### Films that contain oxygen: electron affinity and minimum direct gap

Below are calculated electron affinity and minimum direct gap for 8 films that contain oxygen. The values come from PBEsol calculations run in SIESTA 5.4.2. The structures used here come from an earlier relaxation with r2SCAN.

| crystal | crystal structure | film | electron affinity (eV) | minimum direct gap (eV) |
|---|---|---|---|---|
| YOF(100) | P4/nmm | 7.6 Å | 0.748 | 4.88 |
| Na2HfZnO4(010) | C2/m | 7.8 Å | 2.221 | 1.91 |
| Sc2O3(100) | C2/m | 5.6 Å | 2.515 | 3.79 |
| NaBiO3(11-20) | R-3 | 11.2 Å | 5.833 | 0.82 |
| ZrSeO(100) | P4/nmm | 3.6 Å | 4.470 | 1.48 |
| Cu2O(111) | Pn-3m | 12.1 Å | 4.262 | 0.47 |
| ScInO3(11-20) | P3m1 | 6.7 Å | 3.185 | 2.08 |
| CO2(100) | P4_12_12 | 4.0 Å | 3.356 | 4.72 |

Crystals with a larger electron affinity tend to have a smaller minimum direct gap. Compare CO2(100) and Na2HfZnO4(010): electron affinity 3.356 eV and 2.221 eV, minimum direct gap 4.72 eV and 1.91 eV. Despite the larger electron affinity, CO2(100) has the larger minimum direct gap. YOF(100) has the largest minimum direct gap in the table (4.88 eV), and Cu2O(111) has the smallest minimum direct gap (0.47 eV).